## Mean nearest-neighbour distance and band gap for crystals that contain tellurium

We calculated the mean nearest-neighbour distance and band gap of 8 crystals that contain tellurium with vdW-DF3-opt1, using Quantum ESPRESSO, and the results are listed below. The mean atomic mass column is not computed by the method. It is fixed by the formula of each crystal.

```
crystal    structure  mean nearest-neighbour distance (Å)  band gap (eV)  mean atomic mass (u)
Zr2TeSeS2       P2/m                                2.635            0.0                    76
LiAgB2Te4        I-4                                2.397            1.5                    81
PTeI            P3m1                                2.796            0.8                    95
Sb2TeSe2         R3m                                2.917            0.4                   106
AsTeI           P3m1                                2.889            1.0                   110
SbTeI           P3m1                                3.061            0.8                   125
Cd2HgTe3        P3m1                                2.822            0.0                   135
BiTeI           P3m1                                3.120            1.1                   154
```

The mean nearest-neighbour distance ranges from 2.397 Å for LiAgB2Te4 up to 3.120 Å for BiTeI. On the whole, a higher mean atomic mass goes with a larger mean nearest-neighbour distance in this table. Expect some exceptions. Compare Cd2HgTe3 with Sb2TeSe2: Cd2HgTe3 has a higher mean atomic mass (135 u versus 106 u), and still its mean nearest-neighbour distance of 2.822 Å is smaller than the 2.917 Å of Sb2TeSe2. The series PTeI 2.796 Å, AsTeI 2.889 Å, SbTeI 3.061 Å, BiTeI 3.120 Å shows a steady rise in mean nearest-neighbour distance as one element moves down its group.